In the table below, 9 crystals of space group Fm-3m are listed together with their density of states near the Fermi level, density and band gap, which were calculated with optB88-vdW using VASP.

| crystal | DOS within 0.2 eV of the Fermi level (states/eV per atom) | density (g/cm³) | band gap (eV) |
|---|---|---|---|
| Y6Al2O | 0.8 | 4.63 | 0.00 |
| Sr2MnCoO6 | 0.8 | 5.75 | 0.00 |
| Y6Al2N | 0.7 | 4.57 | 0.00 |
| Ni3Sn | 0.7 | 9.39 | 0.00 |
| SrMg3 | 0.7 | 2.38 | 0.00 |
| Y6Al2C | 0.7 | 4.42 | 0.00 |
| CaMg3 | 0.6 | 1.83 | 0.00 |
| LaMg3 | 0.5 | 3.37 | 0.00 |
| YMg3 | 0.5 | 2.79 | 0.00 |

The highest density in the table is found for Ni3Sn (9.39 g/cm³), the lowest for CaMg3 (1.83 g/cm³). For most entries, a higher density is accompanied by a higher density of states near the Fermi level. An exception is found in Ni3Sn and Y6Al2O: Ni3Sn has the higher density of the two (9.39 g/cm³ against 4.63 g/cm³), yet its density of states near the Fermi level is lower than that of Y6Al2O (0.7 states/eV per atom against 0.8 states/eV per atom). A further exception is given by LaMg3 and SrMg3. The higher density is found for LaMg3 (3.37 g/cm³ against 2.38 g/cm³), yet its density of states near the Fermi level (0.5 states/eV per atom) is lower than that of SrMg3 (0.7 states/eV per atom). For the 4 crystals that contain magnesium, the mean density is 2.59 g/cm³. For the remaining crystals it is 5.75 g/cm³.